For 14 films with (110) faces, the work function and surface energy were calculated with PBEsol using VASP 6.6.1, and the results are given below.

```
crystal          crystal structure    film  work function (eV)  surface energy (J/m²)
GaInSe2(110)                P4/mmm  11.3 Å                 4.4                    0.3
NiCuSe2S2(110)                P2/m   8.7 Å                 5.0                    0.3
NiPdSiGe(110)                 Pmm2   9.3 Å                 4.7                    0.9
CeHfN2(110)                 P4/mmm   7.1 Å                 1.9                    1.0
Al3Ni2Au3(110)                P4mm   9.2 Å                 4.8                    1.0
Al2CuAg(110)                  Pmmm   4.1 Å                 4.4                    1.1
NiSi(110)                     Pmmn   4.4 Å                 5.0                    1.2
AlNiCuAg(110)                 P4mm   6.2 Å                 4.6                    1.5
AlNiCu(110)                   I4mm  12.3 Å                 4.8                    1.6
HfCu(110)                CsCl type  11.3 Å                 4.0                    1.9
TiTaSi2Ge2(110)               F222   6.3 Å                 4.7                    2.0
Al2CoRu(110)                P4/mmm  10.3 Å                 4.9                    2.5
MnBe2Co(110)               Heusler   7.4 Å                 5.0                    2.9
ZrN(110)                 rock salt  19.3 Å                 2.9                    2.9
```

In these results, surface energy and work function did not appear to be related in any clear way.